The following table contains calculated values of density of states near the Fermi level and Fermi velocity for 16 crystals that contain vanadium. The calculations were carried out in FLEUR MaX-R8.1 with LDA. Before these calculations, the crystal structures had been relaxed with PBEsol. It should be kept in mind that the mean atomic mass follows from the formula and is not a result of the calculations.

```
crystal   structure  DOS within 0.2 eV of the Fermi level (states/eV per atom)  mean Fermi velocity (×10⁵ m/s)  mean atomic mass (u)
VIr3     Cu3Au type                                                      0.557                           4.751                156.90
NbVC2         P-6m2                                                      0.490                           4.330                 41.97
VCdBi2         R-3m                                                      0.698                           3.424                145.33
HfVSiC       P4/mmm                                                      0.658                           3.078                 67.38
VZn2Ge       P4/mmm                                                      0.893                           3.014                 63.58
TaVCN          P3m1                                                      0.648                           2.919                 64.48
VCrCN        P4/mmm                                                      0.891                           2.879                 32.24
NbVN2         P-3m1                                                      0.447                           2.790                 42.97
HfVCd          I4mm                                                      1.014                           2.643                113.95
ScVCd          I4mm                                                      0.770                           2.573                 69.44
TaVC           P3m1                                                      0.419                           2.534                 81.30
V2MnFe       P4/mmm                                                      1.069                           2.327                 53.17
VGaNi2      Heusler                                                      0.917                           2.264                 59.51
TiVFe2       P4/mmm                                                      1.070                           2.175                 52.62
VFeN2         P-4m2                                                      0.925                           2.018                 33.70
NaVS2          R-3m                                                      1.116                           0.953                 34.51
```

A higher density of states near the Fermi level mostly goes with a lower Fermi velocity in this table, but not in every case. The trend does not hold everywhere. Compared with TaVC, VCdBi2 has a higher density of states near the Fermi level (0.698 states/eV per atom against 0.419 states/eV per atom), but its Fermi velocity is higher (3.424 ×10⁵ m/s against 2.534 ×10⁵ m/s).

A mean density of states near the Fermi level of 1.021 states/eV per atom is found for the 3 crystals that contain iron, and one of 0.732 states/eV per atom for all the others. The highest density of states near the Fermi level in the table is found for NaVS2 (1.116 states/eV per atom), and the lowest density of states near the Fermi level for TaVC (0.419 states/eV per atom).